## Calculated Poisson's ratio and Young's modulus of crystals that contain platinum

For this exercise I calculated the Poisson's ratio and Young's modulus of 8 crystals that contain platinum with r2SCAN+rVV10, running the unnamed code, and collected the results in the table below. Unlike the other columns, the mean atomic mass needs no calculation beyond the formula.

| crystal | structure | Poisson's ratio | mean atomic mass (u) | Young's modulus (GPa) |
|---|---|---|---|---|
| Y4NiPt3Sb4 | P-43m | 0.28 | 123.9 | 143 |
| HfPt3Se8 | C2/m | 0.27 | 116.3 | 49 |
| Al3NiPt | P3m1 | 0.26 | 66.9 | 226 |
| Y4Ni3PtSb4 | P-43m | 0.26 | 101.2 | 151 |
| YPtSb | half-Heusler | 0.29 | 135.2 | 140 |
| Y2NiPtSb2 | P-4m2 | 0.27 | 112.5 | 146 |
| PtSnS4 | P-3m1 | 0.24 | 73.7 | 67 |
| ZrPtSe4 | P2/m | 0.26 | 100.4 | 51 |

The highest Poisson's ratio in the table belongs to YPtSb (0.29), the lowest to PtSnS4 (0.24). I see a tendency for mean atomic mass and Poisson's ratio to go up together, with some exceptions. There are exceptions, such as PtSnS4 and Al3NiPt: PtSnS4 has the higher mean atomic mass (73.7 u against 66.9 u), yet its Poisson's ratio is lower (0.24 against 0.26).